Calculated band gaps for crystals of four elements

The band gaps of 9 crystals of four elements are tabulated below. I obtained them from calculations with PBEsol, carried out in SIESTA 5.4.2. Before these calculations, all structures had been relaxed with PBE. The mean atomic mass in the table is not a calculated result. It follows directly from the chemical formula.

| crystal | band gap (eV) | mean atomic mass (u) |
|---|---|---|
| HfTi4V2N7 (R3m) | 0.00 | 40.7 |
| Cs6CdNiO2 (P-6m2) | 0.00 | 100.1 |
| Mn3Ga2InNi6 (P-3m1) | 0.00 | 64.3 |
| Fe3Co4Ni2Sn3 (P-3m1) | 0.00 | 73.1 |
| BaCdSn2O6 (R3) | 1.13 | 58.3 |
| ScAl2InN4 (R3m) | 1.47 | 33.7 |
| Na2TaNbO6 (R3) | 2.56 | 41.6 |
| LaY2NbO7 (Cmcm) | 2.92 | 47.4 |
| RbPH2O4 (P2_1/m) | 4.92 | 22.8 |

Crystals that contain nickel (3 of them) average 0.00 eV in band gap, while the remaining ones average 2.17 eV. Mean atomic mass and band gap broadly move in opposite directions. Most crystals with a higher mean atomic mass have a smaller band gap. An example against the trend: BaCdSn2O6 has a higher mean atomic mass than HfTi4V2N7, 58.3 u compared with 40.7 u, and still a larger band gap, 1.13 eV compared with 0.00 eV.

Band gaps calculated with PBEsol are usually smaller than measured ones.